The table below lists the calculated density and volume per atom of 15 crystals that contain aluminium, obtained with LDA in VASP. Unlike the other columns, the mean atomic mass comes from the chemical formula, not from the calculations.

\begin{tabular}{lrrrr}
\hline
crystal & structure & density (g/cm³) & volume per atom (Å³) & mean atomic mass (u) \\
\hline
ScAl7N8 & P3m1 & 3.4 & 10.7 & 21.6 \\
ScAl3N4 & P1 & 3.4 & 11.0 & 22.7 \\
ZnAl2O4 & spinel & 4.7 & 9.2 & 26.2 \\
GaAlN2 & P-4m2 & 4.8 & 10.7 & 31.2 \\
TiAl3 & I4/mmm & 3.5 & 15.2 & 32.2 \\
Al3Cu & P4/mmm & 4.2 & 14.3 & 36.1 \\
Ga3AlN4 & Pm & 5.6 & 10.9 & 36.5 \\
Al2Cu & P4/mmm & 4.2 & 15.4 & 39.2 \\
Ti3Al & Fm-3m & 4.5 & 15.6 & 42.6 \\
AlCo & CsCl type & 6.5 & 10.9 & 43.0 \\
AlCu3 & P6\_3/mmc & 7.8 & 11.6 & 54.4 \\
AlRh & CsCl type & 8.4 & 12.9 & 64.9 \\
Al3Ir & P6\_3/mmc & 7.6 & 15.0 & 68.3 \\
AlW & Imma & 11.7 & 14.9 & 105.4 \\
AlPt & P2\_13 & 13.0 & 14.2 & 111.0 \\
\hline
\end{tabular}

Next, set density against mean atomic mass. On the whole, the crystals with a higher density are those with a higher mean atomic mass. GaAlN2 runs against this trend. Its density is higher than that of Al2Cu (4.8 g/cm³ against 4.2 g/cm³), yet its mean atomic mass is lower (31.2 u against 39.2 u). Density is the mean atomic mass divided by the volume per atom. For Al2Cu the volume per atom is 15.4 Å³, against 10.7 Å³ for GaAlN2, which is enough to make Al2Cu the less dense crystal even though its atoms are heavier. Turning to ZnAl2O4 and Al3Cu, we meet another exception. The density is higher for ZnAl2O4 (4.7 g/cm³) than for Al3Cu (4.2 g/cm³), yet the mean atomic mass of ZnAl2O4 is lower, at 26.2 u compared with 36.1 u for Al3Cu. Although its atoms are heavier, Al3Cu is the less dense of the two. The reason is that they take up more room: the volume per atom is 14.3 Å³ for Al3Cu against 9.2 Å³ for ZnAl2O4, and density is the mean atomic mass divided by the volume per atom.